### Substitution energy and change in volume per atom of point defects in crystals that contain aluminium

The table below gives the substitution energy and change in volume per atom of 19 point defects in crystals that contain aluminium, calculated with MACE-MPA-0 in MACE 0.3.16.

| crystal | crystal structure | defect | substitution energy (eV) | change in volume (%) |
|---|---|---|---|---|
| AlGa2N3 | P3m1 | S-doped, cell of 24 atoms | 1.9 | 6.01 |
| Al2O3 | R-3c | P-doped, cell of 40 atoms | 10.6 | 5.61 |
| Al2AsP | R3m | In-doped, cell of 28 atoms | 0.7 | 1.67 |
| ScAl2InN4 | Pm | O-doped, cell of 32 atoms | −2.2 | 0.66 |
| AlInS3 | R3c | Sn-doped, cell of 30 atoms | 0.7 | 0.39 |
| Al3P2N | C222 | O-doped, cell of 24 atoms | −1.5 | 0.38 |
| ZnAl2O4 | Cmcm | Cu-doped, cell of 42 atoms | 2.0 | 0.34 |
| Al2In2PN3 | Cm | C-doped, cell of 32 atoms | 2.3 | 0.30 |
| Al3B2AsP4 | R3m | Si-doped, cell of 40 atoms | 0.6 | 0.25 |
| Ti3AlC | Pm-3m | Ta-doped, cell of 40 atoms | 0.4 | 0.24 |
| AlIn3Sb3N | R3m | C-doped, +1.2% biaxial strain in the (0001) plane, cell of 32 atoms | 1.7 | 0.24 |
| AlGa3Sb4 | Pm | Ge-doped, cell of 32 atoms | 0.8 | 0.14 |
| Al3GaO6 | R3 | Ge-doped, cell of 40 atoms | 1.7 | 0.09 |
| Al3GaPN3 | P3m1 | Si-doped, cell of 32 atoms | 0.7 | 0.06 |
| LiAlO2 | R-3m | Ge-doped, +1% biaxial strain in the (0001) plane, cell of 52 atoms | 4.7 | −0.07 |
| YAl3 | P6_3/mmc | Ga-doped, cell of 24 atoms | −0.1 | −0.09 |
| TaNb3Al12 | P2/m | Ge-doped, cell of 32 atoms | 0.4 | −0.14 |
| AlIn5As4P2 | Pmm2 | Zn-doped, cell of 24 atoms | 0.1 | −1.54 |
| Al4RhIr | I4/mmm | Zn-doped, cell of 24 atoms | 2.7 | −5.17 |

There is no evident trend linking the change in volume per atom to the substitution energy across these entries. Of the crystals listed, S-doped AlGa2N3 has the largest change in volume per atom, at 6.01 %, and Zn-doped Al4RhIr the smallest change in volume per atom, at −5.17 %.